Using CP2K 2026.2 with PBE, we calculated the density of states near the Fermi level and volume per atom for 8 crystals of space group I4/mmm. The table shows what came out. The mean atomic mass in the table is not a result of the calculations. It follows directly from the formula.

| crystal | DOS within 0.2 eV of the Fermi level (states/eV per atom) | mean atomic mass (u) | volume per atom (Å³) |
|---|---|---|---|
| LaScGe | 1.3 | 85.5 | 26.3 |
| Cu2Pt | 0.4 | 107.4 | 13.3 |
| TaNiGe2 | 0.9 | 96.2 | 15.1 |
| NiW2 | 1.4 | 142.1 | 14.5 |
| LuPt2Si2 | 0.5 | 124.3 | 17.1 |
| Hf5C2N3 | 0.2 | 95.8 | 11.9 |
| HfNi2Si2 | 0.5 | 70.4 | 13.6 |
| Hf4TiN5 | 0.3 | 83.2 | 11.3 |

The volume per atom and the density of states near the Fermi level mostly rise together here. The tendency does not hold everywhere. Compare LuPt2Si2 and NiW2: the volume per atom is 17.1 Å³ for LuPt2Si2 and 14.5 Å³ for NiW2, while the density of states near the Fermi level is 0.5 states/eV per atom for LuPt2Si2 and 1.4 states/eV per atom for NiW2, so the density of states near the Fermi level of LuPt2Si2 is lower. Averaged over the 3 crystals that contain hafnium, the volume per atom is 12.3 Å³. For the rest it is 17.3 Å³. PBE usually gives volumes slightly larger than measured ones, and so densities that are slightly too low.